Using GPAW at the HSE06@PBE level, we obtained the electron affinity and band gap of 9 sheets that contain iodine, as listed below. Each structure had been relaxed with rev-vdW-DF2 before the present calculations.

\begin{tabular}{lrrr}
\hline
crystal & form & electron affinity (eV) & band gap (eV) \\
\hline
LiAgReI6 & single layer & 4.59 & 1.79 \\
GeI2 & 3 layers & 3.44 & 2.68 \\
InI & single layer & 2.39 & 2.86 \\
GeSnPI & single layer & 3.90 & 1.52 \\
TlI & 2 layers & 2.64 & 2.90 \\
TlAuI4 & 2 layers & 5.44 & 0.90 \\
PbI2 & 4 layers & 3.62 & 2.93 \\
PbIF & 2 layers & 4.11 & 2.82 \\
Ge2IN & 2 layers & 4.07 & 1.31 \\
\hline
\end{tabular}

Crystals with a larger band gap tend to have a smaller electron affinity. Exceptions do occur. LiAgReI6 has a larger band gap than Ge2IN (1.79 eV against 1.31 eV), yet its electron affinity is larger (4.59 eV against 4.07 eV).

Similar band gaps do not guarantee similar electron affinities: InI and PbIF have band gaps of 2.86 eV and 2.82 eV but electron affinities of 2.39 eV and 4.11 eV. Among the crystals listed, the largest band gap is found for PbI2, at 2.93 eV, while TlAuI4 has the smallest, at 0.90 eV.